### Surface energy and density of states near the Fermi level for a set of films with (110) faces

Listed below are the calculated surface energy and density of states near the Fermi level of 6 films with (110) faces. The calculations were done with PBEsol in Quantum ESPRESSO 7.5.

| crystal | crystal structure | film | surface energy (J/m²) | DOS within 0.2 eV of the Fermi level (states/eV per atom) |
|---|---|---|---|---|
| BaGe2(110) | I4_1/amd | 6.7 Å | 0.59 | 0.324 |
| Mn2RuSi(110) | F-43m | 4.0 Å | 2.80 | 1.187 |
| AlRe2B2(110) | Cmmm | 5.9 Å | 3.14 | 0.806 |
| TiNbCu2(110) | P4mm | 4.4 Å | 2.06 | 1.184 |
| W(110) | bcc | 13.4 Å | 3.54 | 0.616 |
| YNbPd(110) | I4mm | 4.6 Å | 1.34 | 1.124 |

Of all entries, Mn2RuSi(110) shows the highest density of states near the Fermi level, at 1.187 states/eV per atom, while BaGe2(110) shows the lowest density of states near the Fermi level, at 0.324 states/eV per atom. For these crystals, the density of states near the Fermi level and the surface energy appear to vary independently of each other.